Crystals of space group Pmn2_1 that contain gallium and their calculated lattice parameters a

This table holds calculated values of the lattice parameters a for 17 crystals of space group Pmn2_1 that contain gallium, obtained with PBEsol in the unnamed plane-wave code. The column for mean atomic mass comes from the formula alone and not from the calculations.

| crystal | mean atomic mass (u) | a (Å) |
|---|---|---|
| GaPd2Sb | 101 | 3.753 |
| Ga2PN | 46 | 3.483 |
| GaInAs2 | 84 | 4.145 |
| GaInP2 | 62 | 3.992 |
| ScGaO3 | 33 | 2.891 |
| Ga3In3Sb2As2P2 | 84 | 4.200 |
| GaNiPdAs | 77 | 3.456 |
| GaInN2 | 53 | 3.335 |
| GaCuS2 | 49 | 3.457 |
| GaAlAs2 | 62 | 3.996 |
| Ga2AsP | 61 | 3.912 |
| GaInS2 | 62 | 3.773 |
| NbMnGa2 | 72 | 4.223 |
| Ga2SbAs | 84 | 4.167 |
| GaAlP2 | 40 | 3.847 |
| GaAlN2 | 31 | 3.147 |
| GaInSb2 | 107 | 4.462 |

The lattice parameter a is largest for GaInSb2, at 4.462 Å, and smallest for ScGaO3, at 2.891 Å. On the whole, the lattice parameter a rises with the mean atomic mass, with some exceptions. GaPd2Sb and GaAlAs2 go against this tendency: GaPd2Sb has the higher mean atomic mass (101 u against 62 u), yet its lattice parameter a is smaller (3.753 Å against 3.996 Å). Averaged over the 3 crystals that contain nitrogen, the lattice parameter a is 3.322 Å, compared with 3.877 Å for the rest.